**Net spin moment per atom and volume per atom of crystals that contain aluminium**

Calculations with PBE, run in VASP, supplied the net spin moment per atom and volume per atom of the 9 crystals that contain aluminium collected in the table below. Unlike the other columns, the mean atomic mass needs no calculation of this kind, since it comes straight from the formula.

```
crystal,structure,net moment per atom (μB),mean atomic mass (u),volume per atom (Å³)
Zr3AlCo2,Fd-3m,0.00,69.75,17.0
Sc2Al3Co,P6_3/mmc,0.00,38.30,16.7
La2AlFe2B2,C2/c,0.00,62.59,16.0
TaAlNi,Amm2,0.00,88.88,14.1
YAl9Co,P6_3/mmc,0.00,35.52,17.5
YMnAl9Fe2,C2/m,0.28,38.34,15.2
VZnAl4,P6_322,0.28,37.38,15.5
Cr3Al2NiC,Fd-3m,0.49,40.09,11.4
Mn16Al12Hg,I-43m,1.61,48.39,14.4
```

The volume per atom spans a range from 11.4 Å³ for Cr3Al2NiC up to 17.5 Å³ for YAl9Co. The net spin moment per atom and the volume per atom tend to pull in opposite directions: where the net spin moment per atom is larger, the volume per atom is usually smaller.

The comparison between VZnAl4 and TaAlNi breaks the pattern. The net spin moment per atom is 0.28 μB for VZnAl4 and 0.00 μB for TaAlNi, but the volume per atom of VZnAl4, 15.5 Å³, is larger than the 14.1 Å³ found for TaAlNi. Taken as a group, the 3 crystals that contain cobalt reach an average volume per atom of 17.1 Å³, whereas the rest average 14.4 Å³. It is typical for PBE to give slightly larger volumes than measured, and the densities are correspondingly a little too low.